### Calculated values of density of states near the Fermi level, work function and surface energy for films that contain platinum

The following table holds the density of states near the Fermi level, work function and surface energy of 8 films that contain platinum. Each value was obtained from a PBE calculation in the unnamed plane-wave code.

```
crystal	crystal structure	film	DOS within 0.2 eV of the Fermi level (states/eV per atom)	work function (eV)	surface energy (J/m²)
AuPtSn8(010)	C222	11.8 Å	0.46	4.0	0.3
PtTeSe(11-20)	P3m1	5.9 Å	0.42	5.2	0.7
Y2ZnPt(110)	P4/mmm	7.5 Å	0.76	3.4	1.1
PdPt5Si3(100)	C2	12.3 Å	0.35	5.2	1.3
CoPtSi4(11-20)	R-3m	5.9 Å	0.48	4.9	1.4
Pt2SiGe(010)	Pmc2_1	6.1 Å	0.55	4.7	1.6
NiPt(110)	P4/mmm	7.7 Å	1.62	5.3	2.0
PtRu2(001)	Immm	4.1 Å	1.77	4.2	2.9
```

Crystals with a higher surface energy tend to have a higher density of states near the Fermi level as well. One exception is PdPt5Si3(100). Its surface energy of 1.3 J/m² exceeds the 0.3 J/m² of AuPtSn8(010), but its density of states near the Fermi level (0.35 states/eV per atom) is lower than that of AuPtSn8(010) (0.46 states/eV per atom).